### Crystals that contain indium: density, mean nearest-neighbour distance and formation energy

Calculations with PET-MAD-S 1.6, performed in UPET 0.3.1, yield the density, mean nearest-neighbour distance and formation energy of the 10 crystals that contain indium listed below.

| crystal | density (g/cm³) | mean nearest-neighbour distance (Å) | formation energy (eV/atom) |
|---|---|---|---|
| Al5Ga2InAs6N2 (Pm) | 4.6 | 2.2082 | −0.52 |
| Sc3Ga4InN8 (P1) | 5.1 | 1.9900 | −1.01 |
| AlGa3In2Sb6 (P3m1) | 5.3 | 2.6879 | −0.21 |
| In6Sb3As2P (Pm) | 5.5 | 2.6632 | −0.28 |
| InCuTe2 (P3m1) | 6.0 | 2.6487 | −0.32 |
| GaIn2AsN2 (Imm2) | 6.4 | 2.1122 | −0.20 |
| YGa2InN4 (I-4m2) | 7.1 | 2.0697 | −0.50 |
| In4Cu (Ccce) | 7.5 | 2.7113 | −0.02 |
| In2Cu (C2/m) | 7.9 | 2.6775 | 0.08 |
| Ga2In3Tl3C6 (Pm) | 8.1 | 2.1463 | 1.08 |

A higher density goes, as a rule, with a higher formation energy. An exception is YGa2InN4 compared with AlGa3In2Sb6. Although YGa2InN4 has the higher density, 7.1 g/cm³ against 5.3 g/cm³, its formation energy of −0.50 eV/atom is lower than the −0.21 eV/atom of AlGa3In2Sb6. Averaged over the 4 crystals that contain nitrogen, the formation energy is −0.56 eV/atom, compared with 0.06 eV/atom for the others.